## Point defects in crystals that contain gallium: computed distance to the site's neighbours and change in volume per atom

Listed here are the distance to the site's neighbours and change in volume per atom of 14 point defects in crystals that contain gallium. All values were obtained from PET-MAD-S 1.6 calculations run in UPET.

| crystal | crystal structure | defect | mean distance to neighbours (Å) | change in volume (%) |
|---|---|---|---|---|
| Zr3Ga2 | P4/mbm | Ge-doped, cell of 30 atoms | 2.832 | -0.154 |
| Ga3In3SbAs5 | Pm | Zn-doped, cell of 24 atoms | 2.470 | -0.642 |
| Al2Ga3As5 | R3m | P-doped, cell of 40 atoms | 2.404 | -0.563 |
| Ga2InP3 | Cm | 25% Zn | 2.368 | -0.270 |
| Ga3In2P5 | Imm2 | As-doped, cell of 30 atoms | 2.458 | 0.836 |
| AlGa2Sb2As | P2_1 | Zn-doped, cell of 24 atoms | 2.589 | -0.373 |
| AlGa2As3 | I-4m2 | Mg-doped, cell of 30 atoms | 2.556 | 0.936 |
| Al4GaAs5 | Imm2 | 10% Ge | 2.422 | 0.446 |
| Al2GaIn3Sb3As3 | Cm | 11.1% Ge | 2.588 | -0.824 |
| Ga2Mo2C | P6_3/mmc | 6.25% V | 2.026 | -0.588 |
| Al3GaAsP3 | Pmm2 | Cd-doped, cell of 32 atoms | 2.517 | 1.501 |
| Ga2In2Sb3As | R3m | Pb-doped, cell of 32 atoms | 2.894 | 1.009 |
| GaSb | zinc blende | Pt-doped, cell of 32 atoms | 2.564 | -0.505 |
| GaP | wurtzite | 5.56% Cd | 2.492 | 1.364 |

The values of distance to the site's neighbours show no clear dependence on change in volume per atom here. Of all entries, Pb-doped Ga2In2Sb3As has the largest distance to the site's neighbours, at 2.894 Å, while Ga2Mo2C with 6.25% V has the smallest distance to the site's neighbours, at 2.026 Å.